Listed here are 16 crystals of space group I4mm with their mean nearest-neighbour distance and density, as calculated with SevenNet-l3i5 in SevenNet.

\begin{tabular}{lrr}
\hline
crystal & mean nearest-neighbour distance (Å) & density (g/cm³) \\
\hline
LaMgScO4 & 1.99 & 5.1 \\
BaCaTiO4 & 2.14 & 4.8 \\
WMo2TeO12 & 1.88 & 5.0 \\
ZrWO5 & 1.90 & 4.1 \\
NbWO5 & 1.92 & 4.4 \\
La4BiSb & 3.34 & 7.3 \\
NbWMo & 2.78 & 12.4 \\
ThCoSi3 & 2.43 & 7.5 \\
MnFe2Ni2 & 2.40 & 8.8 \\
Cs2CdCl3F & 2.68 & 3.6 \\
LuYMgO4 & 2.02 & 6.9 \\
GeSn4Te3S2 & 2.84 & 5.7 \\
K2OsBrCl5 & 2.64 & 3.4 \\
K2WBr5Cl & 2.77 & 3.9 \\
ZrTi3CrN5 & 2.09 & 5.8 \\
BaNi2AsP & 2.49 & 6.1 \\
\hline
\end{tabular}

Knowing the mean nearest-neighbour distance of a crystal in this table tells little about its density. A mean density of 3.6 g/cm³ for the 3 crystals that contain chlorine stands against a mean of 6.5 g/cm³ for all others.

A near match in mean nearest-neighbour distance (2.78 Å for NbWMo, 2.77 Å for K2WBr5Cl) does not bring a match in density, which is 12.4 g/cm³ and 3.9 g/cm³ respectively. No crystal here exceeds the density of NbWMo, which is 12.4 g/cm³, and none falls below that of K2OsBrCl5, which is 3.4 g/cm³.